# Band gap and ionisation energy of films that contain tellurium

This table records the calculated band gap and ionisation energy for 11 films that contain tellurium. All calculations were done with LDA in SIESTA. Before these calculations, the structures were relaxed with PBEsol.

| crystal | crystal structure | film | band gap (eV) | ionisation energy (eV) |
|---|---|---|---|---|
| YCuTe2(11-20) | P3m1 | 6.4 Å | 0.601 | 4.66 |
| Hg3Te2Se(11-20) | P3m1 | 4.5 Å | 1.636 | 5.32 |
| GaTlTe2(101) | I4/mcm | 10.5 Å | 0.454 | 4.81 |
| MgTe(11-20) | wurtzite | 6.8 Å | 2.744 | 5.92 |
| PbTe(001) | rock salt | 6.4 Å | 1.150 | 4.70 |
| Zn4HgTe2Se3(11-20) | R3m | 4.2 Å | 2.430 | 5.83 |
| Zn3Hg2Te5(100) | I-4m2 | 6.6 Å | 1.323 | 5.07 |
| Ge3TeSeS(010) | Cm | 7.9 Å | 0.761 | 5.05 |
| AlInTeC(11-20) | R3m | 7.7 Å | 0.985 | 4.93 |
| Ge2TeS(010) | Cm | 8.0 Å | 0.748 | 4.97 |
| Mg4TeSe3(010) | Cm | 10.7 Å | 2.440 | 6.07 |

Across the table, the ionisation energy was generally higher for crystals whose band gap was larger. Against this tendency, PbTe(001) had a larger band gap than Ge2TeS(010) (1.150 eV against 0.748 eV) but an ionisation energy that was lower (4.70 eV against 4.97 eV). The 4 crystals that contain selenium had a mean ionisation energy of 5.57 eV, against 5.01 eV for the remaining crystals. Mg4TeSe3(010) gave the highest ionisation energy of all the crystals listed (6.07 eV), and YCuTe2(11-20) gave the lowest ionisation energy (4.66 eV).